Calculations with LDA in Quantum ESPRESSO provide the formation energy and band gap of 9 crystals of space group P2_1/c, which are set out in the table below. Unlike the other columns, the mean atomic mass is not calculated but simply follows from the formula of each crystal.

```
crystal    formation energy (eV/atom)  mean atomic mass (u)  band gap (eV)
TaSN                          −1.2249                 75.67          0.000
CuAgF4                        −1.4381                 41.23          0.000
VRuO4                         −1.9226                 36.00          0.000
VOF                           −2.6723                 28.65          0.000
TaSeN                         −0.9786                 91.31          0.000
PdPtSe2S2                     −0.3331                 87.26          0.310
Mn2P2O7                       −2.1864                 25.80          1.275
SiSe2O6                       −1.7222                 31.34          4.224
Ca2HfSnO6                     −3.2227                 47.34          4.492
```

There is a general tendency for the mean atomic mass to increase along with the formation energy: a higher formation energy usually goes together with a higher mean atomic mass. An exception can be seen in SiSe2O6 compared with Ca2HfSnO6, since SiSe2O6 has a higher formation energy (−1.7222 eV/atom as opposed to −3.2227 eV/atom) but a lower mean atomic mass (31.34 u as opposed to 47.34 u).